Using VASP, the elastic constant C11, bulk modulus and mean nearest-neighbour distance of the 15 crystals of space group Fd-3m collected in this table were computed with PBEsol.

| crystal | C11 (GPa) | bulk modulus (GPa) | mean nearest-neighbour distance (Å) |
|---|---|---|---|
| LiCd | 49 | 41.4 | 2.863 |
| CsAlSe2 | 35 | 30.6 | 2.843 |
| SnS2 | 66 | 41.2 | 2.572 |
| ZrS2 | 68 | 41.6 | 2.551 |
| CsAlO2 | 128 | 98.4 | 2.160 |
| RbAlO2 | 119 | 96.1 | 2.140 |
| KAlO2 | 113 | 95.5 | 2.131 |
| Ta2Hg2O7 | 260 | 168.6 | 2.054 |
| Cd2Sb2O7 | 278 | 169.5 | 2.051 |
| Nb2Cd2O7 | 259 | 158.9 | 2.041 |
| MoO2 | 161 | 107.9 | 2.036 |
| Sc2Ti2O7 | 384 | 205.5 | 1.980 |
| MnO2 | 175 | 110.6 | 1.900 |
| Ni3N4 | 341 | 269.1 | 1.841 |
| Al2Si2O7 | 595 | 268.0 | 1.805 |

With 269.1 GPa, Ni3N4 shows the highest bulk modulus in the table, while the lowest bulk modulus, 30.6 GPa, belongs to CsAlSe2. In most cases, a higher elastic constant C11 goes together with a higher bulk modulus. One deviation concerns SnS2 and LiCd, where the elastic constant C11 is higher for SnS2 (66 GPa, compared with 49 GPa for LiCd) but the bulk modulus of SnS2 (41.2 GPa) is lower than that of LiCd (41.4 GPa).